We calculated the shear modulus and lattice parameter a of 8 crystals of space group Pnnm. The method was SevenNet-0, and the program was SevenNet 0.13.0. The results fill the table below.

| crystal | shear modulus (GPa) | a (Å) |
|---|---|---|
| CoB4 | 74.2 | 4.594 |
| NiCuSn2 | 18.2 | 5.101 |
| AlGaCu2O4 | 57.5 | 5.108 |
| CoCuSn2 | 28.0 | 5.152 |
| CuPdSn2 | 21.1 | 5.298 |
| Ca3In2P4 | 24.1 | 6.478 |
| Ca3In2Sb4 | 8.6 | 6.837 |
| Ca3In2Bi4 | 9.0 | 6.858 |

The shear modulus ranges from 8.6 GPa for Ca3In2Sb4 up to 74.2 GPa for CoB4. Sort the crystals by lattice parameter a, and the shear modulus mostly falls as you go. Not every crystal fits. CoCuSn2 has a larger lattice parameter a than NiCuSn2, 5.152 Å against 5.101 Å. Yet its shear modulus is higher, 28.0 GPa against 18.2 GPa. The 3 crystals that contain indium have a mean shear modulus of 13.9 GPa. The others average 39.8 GPa. By lattice parameter a, NiCuSn2 and AlGaCu2O4 are almost twins, at 5.101 Å and 5.108 Å. By shear modulus they are not. It is 18.2 GPa for NiCuSn2 and 57.5 GPa for AlGaCu2O4.